# Table of mean nearest-neighbour distance, band gap, electron affinity and surface energy for films that contain arsenic

GPAW was used with PBEsol for all entries. The table holds mean nearest-neighbour distance, band gap, electron affinity and surface energy. It covers 9 films that contain arsenic.

| crystal | crystal structure | film | mean nearest-neighbour distance (Å) | band gap (eV) | electron affinity (eV) | surface energy (J/m²) |
|---|---|---|---|---|---|---|
| Al5As2P3(100) | Imm2 | 3.9 Å | 2.3238 | 2.082 | 3.81 | 0.751 |
| CaBe2As2(11-20) | P-3m1 | 3.9 Å | 2.3476 | 1.899 | 2.64 | 0.697 |
| Al2InAsP2(100) | Imm2 | 8.0 Å | 2.3907 | 1.233 | 4.22 | 0.795 |
| Zn2AsI(11-20) | P3m1 | 8.3 Å | 2.4427 | 1.579 | 3.62 | 0.260 |
| AlGa2As3(11-20) | P3m1 | 10.0 Å | 2.4478 | 0.681 | 4.41 | 0.736 |
| Ga5InAs6(010) | Cm | 18.2 Å | 2.4670 | 0.697 | 4.21 | 0.683 |
| AlGa2In2As5(010) | Cm | 8.2 Å | 2.4836 | 1.104 | 3.97 | 0.635 |
| AlGa2SbAs2(100) | Imm2 | 8.3 Å | 2.4861 | 0.687 | 4.12 | 0.652 |
| ScAlIn2As4(11-20) | P3m1 | 10.6 Å | 2.5432 | 1.136 | 3.91 | 0.583 |

Compare the band gap with the electron affinity. Crystals with a larger band gap mostly have a smaller electron affinity. This is a tendency, not a rule. Al2InAsP2(100) and AlGa2In2As5(010) break this trend. Al2InAsP2(100) has the larger band gap of the two, 1.233 eV against 1.104 eV. Yet its electron affinity is larger: 4.22 eV against 3.97 eV. 4 of the crystals contain gallium. Their mean band gap is 0.792 eV. For the others it is 1.586 eV. Al5As2P3(100) has the largest band gap in the table, at 2.082 eV. AlGa2As3(11-20) has the smallest, at 0.681 eV.